The volume per atom and density in this table come from PBE calculations in VASP 6.6.1 and cover 10 crystals that contain carbon. Mean atomic masses are not from the calculations but from the formulas.

```
crystal            volume per atom (Å³)  density (g/cm³)  mean atomic mass (u)
Si3C4 (P-3m1)                      9.91              3.2                    19
Ti2C5 (C2/m)                      10.08              3.7                    22
NbC2 (I4/mcm)                      9.88              6.6                    39
Nb2Ga3C3 (Pm-3m)                  14.42              6.2                    54
IrC3 (Im-3m)                       8.96             10.6                    57
RhC (zinc blende)                 12.02              7.9                    57
Tm2MgC2 (Pmmn)                    17.22              7.4                    77
PbC (Cmmm)                        25.87              7.0                   110
W3C2 (P4/mmm)                     15.71             12.2                   115
W6C (Im-3m)                       18.50             14.3                   159
```

On the whole, volume per atom rises with mean atomic mass in this table, with some exceptions. IrC3 does not fit the trend. Compared with Ti2C5, its mean atomic mass is higher (57 u against 22 u), while its volume per atom is smaller (8.96 Å³ against 10.08 Å³). Of all entries, PbC has the largest volume per atom, at 25.87 Å³, and IrC3 has the smallest, at 8.96 Å³.